Ionisation energy and band gap of films with (010) faces from calculation

Calculated ionisation energy and band gap of 15 films with (010) faces are collected in the table. All values were obtained with PBE in VASP.

```
crystal            crystal structure                   film  ionisation energy (eV)  band gap (eV)
ScHO2(010)                      Pnma                  4.9 Å                   5.284          3.329
BiSb(010)                     P2_1/m                 11.2 Å                   4.464          0.157
TiO2(010)                       Pbcn                 11.2 Å                   7.089          2.593
Ge2SnN4(010)                  P2_1/m                  8.1 Å                   5.776          0.179
AlInO3(010)                       Cc                 12.3 Å                   6.501          2.064
NaLiCl2O8(010)                  Amm2                  3.4 Å                   7.421          5.252
Cd5Te3Se2(010)                    Cm                  6.9 Å                   5.427          1.432
K2Au2GeSe4(010)                 Fddd                 14.0 Å                   5.165          1.429
Al3As2P(010)                    Imm2                 18.0 Å                   5.409          1.007
TaNbSe3(010)                  P2_1/m                  5.2 Å                   4.678          0.392
MgZnO2(010)                       Cm                  8.3 Å                   5.725          2.060
Si4SO7(010)                        –  9 Å, S at the surface                   6.059          1.022
Al3Ga2Sb3As2(010)                 Cm                  8.5 Å                   4.893          0.899
In4As2PN(010)                     Cm                  8.3 Å                   5.115          0.768
Al2InSb2As(010)                   Cm                  8.7 Å                   4.860          0.931
```

The ionisation energy spans from 4.464 eV for BiSb(010) to 7.421 eV for NaLiCl2O8(010). Crystals with a larger band gap tend to have a higher ionisation energy as well. The trend does not hold for ScHO2(010) and Si4SO7(010). Although the band gap of ScHO2(010) is larger (3.329 eV compared with 1.022 eV), its ionisation energy is lower, at 5.284 eV against 6.059 eV. The comparison of K2Au2GeSe4(010) with Ge2SnN4(010) gives another counterexample. Of the two, K2Au2GeSe4(010) has the larger band gap, 1.429 eV against 0.179 eV. Its ionisation energy, however, is lower than that of Ge2SnN4(010), 5.165 eV against 5.776 eV. The 6 crystals that contain oxygen have a mean ionisation energy of 6.346 eV, compared with 5.087 eV for the others.